**Mean nearest-neighbour distance and surface energy of films that contain aluminium**

This table collects calculated values for 12 films that contain aluminium. The properties shown are mean nearest-neighbour distance and surface energy, and every value comes from LDA calculations in GPAW 26.7.0.

| crystal | crystal structure | film | mean nearest-neighbour distance (Å) | surface energy (J/m²) |
|---|---|---|---|---|
| NaAlSeS(11-20) | R3m | 5.4 Å | 2.4183 | 0.678 |
| AlBAs2(11-20) | R3m | 12.8 Å | 2.1378 | 0.690 |
| Ga3AlAs4(010) | Cm | 7.9 Å | 2.4108 | 0.728 |
| AlIn3As4(010) | Cm | 6.3 Å | 2.5195 | 0.734 |
| NaAlSi(100) | P4/nmm | 8.1 Å | 2.6556 | 0.748 |
| Al2SbAs(11-20) | R3m | 6.2 Å | 2.4815 | 0.788 |
| AlIn2As2P(010) | Cm | 6.2 Å | 2.4372 | 0.817 |
| AlAs(11-20) | wurtzite | 18.0 Å | 2.4229 | 0.839 |
| AlP(10-10) | wurtzite | 6.7 Å | 2.2898 | 0.938 |
| Al2GaP3(010) | Imm2 | 17.5 Å | 2.3397 | 1.122 |
| TiTaAl4(010) | Amm2 | 3.9 Å | 2.7039 | 2.070 |
| Sc3AlIn2N6(100) | C2/m | 4.7 Å | 2.0692 | 2.278 |

If we compare the mean nearest-neighbour distance with the surface energy, no clear pattern appears. Knowing one of them here does not tell us much about the other.